# Point defects in crystals that contain vanadium: defect formation energy and density of states near the Fermi level

Each row of the table is one of 8 point defects in crystals that contain vanadium, and the columns give the defect formation energy and density of states near the Fermi level. All values come from calculations with r2SCAN, run in GPAW 26.7.0.

| crystal | crystal structure | defect | defect formation energy (eV) | DOS within 0.4 eV of the Fermi level (states/eV per atom) |
|---|---|---|---|---|
| TiVGe4 | F222 | Ti-on-V antisite, cell of 36 atoms | -0.9 | 0.40 |
| V3Si | Pm-3n | V-on-Si antisite, cell of 32 atoms | -0.3 | 1.10 |
| TaVC | P3m1 | V-on-Ta antisite, cell of 27 atoms | 0.2 | 0.44 |
| V2RuMo | Heusler | Mo-on-Ru antisite, cell of 32 atoms | 0.5 | 0.51 |
| TiV3Al2C2 | P3m1 | Al-on-Ti antisite, cell of 32 atoms | 1.7 | 0.48 |
| V2AlC | P6_3/mmc | C vacancy, cell of 31 atoms | 2.5 | 0.58 |
| Ta2VC3 | I4/mmm | V vacancy, cell of 29 atoms | 3.2 | 0.26 |
| VMo3N4 | P-3m1 | B interstitial, cell of 33 atoms | 4.3 | 0.44 |

The highest defect formation energy in the table belongs to the B interstitial in VMo3N4, at 4.3 eV. The lowest belongs to the Ti-on-V antisite in TiVGe4, at -0.9 eV. Knowing the density of states near the Fermi level of a crystal in this set does not tell you much about its defect formation energy. The energies listed are for neutral defects. Atoms added or removed are exchanged with the pure elements.